## Films with (010) faces that contain magnesium compared by work function, band gap and surface energy

Using Quantum ESPRESSO, the work function, band gap and surface energy of 8 films with (010) faces that contain magnesium were calculated with PBE. The results are set out in the table below.

```
crystal       crystal structure    film  work function (eV)  band gap (eV)  surface energy (J/m²)
BaSrMg2(010)                 Cm   8.1 Å               2.693           0.00                  0.471
MgZn3O4(010)               Amm2   4.0 Å               5.580           0.00                  2.603
Ca6MgAu(010)               C2/m   8.7 Å               2.801           0.00                  0.359
MgZnO2(010)                Cmmm   3.9 Å               4.790           0.00                  3.096
MgAl2(010)                 Cmmm  18.9 Å               3.819           0.00                  0.752
MgCu2O3(010)               Pmmn   4.8 Å               5.531           0.00                  1.269
Li3Mg2(010)                C2/m   9.6 Å               3.307           0.00                  0.579
Mg5Cd(010)                 C2/m  14.3 Å               3.410           0.00                  0.739
```

There is a tendency for work function and surface energy to go together: a larger work function generally comes with a higher surface energy. Compare MgZn3O4(010) with MgZnO2(010). The work function of MgZn3O4(010) is 5.580 eV, that of MgZnO2(010) 4.790 eV, and yet the surface energy of MgZn3O4(010) (2.603 J/m²) is lower than that of MgZnO2(010) (3.096 J/m²). Of all the crystals listed, MgZnO2(010) has the highest surface energy (3.096 J/m²) and Ca6MgAu(010) the lowest (0.359 J/m²). Among the crystals listed, 3 contain oxygen. Their surface energy averages 2.323 J/m², compared with 0.580 J/m² for the others. The work function of MgZn3O4(010) (5.580 eV) is close to that of MgCu2O3(010) (5.531 eV). Their surface energy, however, differs clearly: 2.603 J/m² against 1.269 J/m².